Crystals of space group P6_3/mmc that contain nickel compared by electron–phonon coupling constant, lattice parameter a and c-axis phonon-limited resistivity at 300 K

Here we collect the electron–phonon coupling constant, lattice parameter a and c-axis phonon-limited resistivity at 300 K of 11 crystals of space group P6_3/mmc that contain nickel. Every value was calculated with r2SCAN, using the unnamed plane-wave code.

| crystal | electron–phonon coupling λ | a (Å) | c-axis phonon-limited resistivity at 300 K (μΩ cm) |
|---|---|---|---|
| ZrAlNi2 | 0.440 | 4.07 | 29 |
| ZrNi2Sb | 0.554 | 4.20 | 155 |
| ZrNi2Sn | 0.377 | 4.25 | 84 |
| ZrInNi2 | 0.335 | 4.29 | 23 |
| NiCu3 | 0.116 | 5.01 | 3 |
| Ni3Ge | 0.208 | 5.02 | 7 |
| Ta2Al3Ni | 0.145 | 5.09 | 10 |
| NbNi3 | 0.323 | 5.09 | 34 |
| Nb2Al3Ni | 0.134 | 5.13 | 9 |
| Ni3Sb | 0.254 | 5.23 | 11 |
| Ni3Sn | 0.161 | 5.25 | 7 |

Looking down the electron–phonon coupling constant column, the largest value belongs to ZrNi2Sb (0.554) and the smallest to NiCu3 (0.116). As a rule of thumb, the c-axis phonon-limited resistivity at 300 K tends to be higher where the electron–phonon coupling constant is larger. There are exceptions. Not all crystals follow this pattern. The electron–phonon coupling constant is larger for Ni3Ge (0.208) than for Ta2Al3Ni (0.145), whereas the c-axis phonon-limited resistivity at 300 K of Ni3Ge (7 μΩ cm) is lower than that of Ta2Al3Ni (10 μΩ cm).